Computed distance to the site's neighbours and density of states near the Fermi level for magnesium-doped crystals

All values in the table were calculated with r2SCAN in the unnamed code and give the distance to the site's neighbours and density of states near the Fermi level of 15 magnesium-doped crystals.

| crystal | crystal structure | defect | mean distance to neighbours (Å) | DOS within 0.4 eV of the Fermi level (states/eV per atom) |
|---|---|---|---|---|
| InRh | CsCl type | Mg-doped, cell of 32 atoms | 2.7824 | 0.4 |
| Sc2C | CdI2 type | Mg-doped, cell of 27 atoms | 2.3358 | 0.7 |
| InAg3 | Cu3Au type | Mg-doped, cell of 32 atoms | 2.9695 | 0.3 |
| Si7Sn | P3m1 | Mg-doped, cell of 32 atoms | 2.5678 | 0.1 |
| InPd3 | I4/mmm | Mg-doped, cell of 32 atoms | 2.8092 | 0.5 |
| TiC | rock salt | Mg-doped, cell of 54 atoms | 2.2372 | 0.2 |
| ZnPb | CsCl type | Mg-doped, cell of 32 atoms | 3.2439 | 0.4 |
| AlRu | CsCl type | Mg-doped, cell of 64 atoms | 2.7172 | 0.7 |
| TiB | Pnma | Mg-doped, cell of 32 atoms | 2.4326 | 0.5 |
| WSi2 | I4/mmm | Mg-doped, cell of 48 atoms | 2.6634 | 0.2 |
| ZnAgPt2 | Pmmm | Mg-doped, +1% biaxial strain in the (100) plane, cell of 32 atoms | 2.7952 | 0.3 |
| KNi2Se2 | I4/mmm | Mg-doped, cell of 25 atoms | 2.5341 | 0.9 |
| In2Pt | antifluorite | Mg-doped, cell of 24 atoms | 2.7750 | 0.4 |
| HfN | rock salt | Mg-doped, cell of 54 atoms | 2.2333 | 0.3 |
| MnB2 | P6/mmm | Mg-doped, cell of 24 atoms | 2.3316 | 0.2 |

In the table, the largest distance to the site's neighbours belongs to Mg-doped ZnPb (3.2439 Å) and the smallest distance to the site's neighbours to Mg-doped HfN (2.2333 Å). Across the table, the distance to the site's neighbours gives no clear indication of the density of states near the Fermi level. The distance to the site's neighbours of Mg-doped Sc2C (2.3358 Å) is close to that of Mg-doped MnB2 (2.3316 Å), whereas their density of states near the Fermi level differs clearly, at 0.7 states/eV per atom and 0.2 states/eV per atom.